Crystals that contain copper: density, minimum direct gap and volume per atom

With PBE in VASP, the density, minimum direct gap and volume per atom were calculated for 6 crystals that contain copper. The table collects the results. Unlike the other columns, the mean atomic mass was not calculated but taken from the formula.

| crystal | mean atomic mass (u) | density (g/cm³) | minimum direct gap (eV) | volume per atom (Å³) |
|---|---|---|---|---|
| Ta2Cu2O7 (C2/m) | 54.6 | 4.90 | 1.0 | 18.5 |
| GaCuAsCl (Cc) | 60.9 | 4.16 | 0.4 | 24.3 |
| CuCl (wurtzite) | 49.5 | 4.11 | 0.6 | 20.0 |
| Li2CuTeS3I (Cm) | 53.5 | 3.66 | 1.3 | 24.3 |
| Cu3BiS3 (P2_12_12_1) | 70.8 | 5.95 | 0.7 | 19.8 |
| CuCl (zinc blende) | 49.5 | 4.12 | 0.5 | 20.0 |

At the top end of the density range stands Cu3BiS3 with 5.95 g/cm³. The bottom end is Li2CuTeS3I with 3.66 g/cm³. Crystals with a higher density mostly have a higher mean atomic mass as well, though the rule does not hold for every pair. Against this tendency, CuCl (zinc blende) has a higher density than Li2CuTeS3I (4.12 g/cm³ against 3.66 g/cm³) but a lower mean atomic mass (49.5 u against 53.5 u). Li2CuTeS3I is the less dense of the two even though its atoms are heavier. The reason is that they take up more room, with a volume per atom of 24.3 Å³ against 20.0 Å³ for CuCl (zinc blende).